Here are the outward shift of the neighbours and density of states near the Fermi level of 8 point defects in crystals that contain silicon. None of these values is taken from experiment: each comes from my own r2SCAN calculation in the unnamed code.

```
crystal      crystal structure                                                                        defect  mean outward shift of neighbours (Å)  DOS within 0.4 eV of the Fermi level (states/eV per atom)
Si4Sn3C3                   R3m                             C-on-Si antisite (next to 4 Si), cell of 30 atoms                                  -0.3                                                       0.21
CaAl8Au4Si                P4mm                                    Au vacancy (site 1 of 4), cell of 27 atoms                                  -0.1                                                       0.29
Co3NiSi4                    R3                    Si vacancy (next to 6 Co, 1 Ni and 6 Si), cell of 31 atoms                                   0.0                                                       0.32
Ti2CoNi2Si4               P3m1                                           Ni-on-Co antisite, cell of 36 atoms                                   0.0                                                       0.26
Si2GeSnC2                 P3m1                                                  Sn vacancy, cell of 23 atoms                                   0.1                                                       0.24
NiSi2                   I4/mcm  Ni-on-Si antisite, +0.8% biaxial strain in the (001) plane, cell of 24 atoms                                   0.1                                                       0.30
Pd5PtSi3                  Amm2                   Pd-on-Si antisite (next to 8 Pd and 1 Pt), cell of 36 atoms                                   0.1                                                       0.32
Si6GeSnC6                  R3m                                    Si vacancy (site 3 of 6), cell of 41 atoms                                   0.4                                                       0.17
```

No clear tendency links the density of states near the Fermi level to the outward shift of the neighbours among these crystals.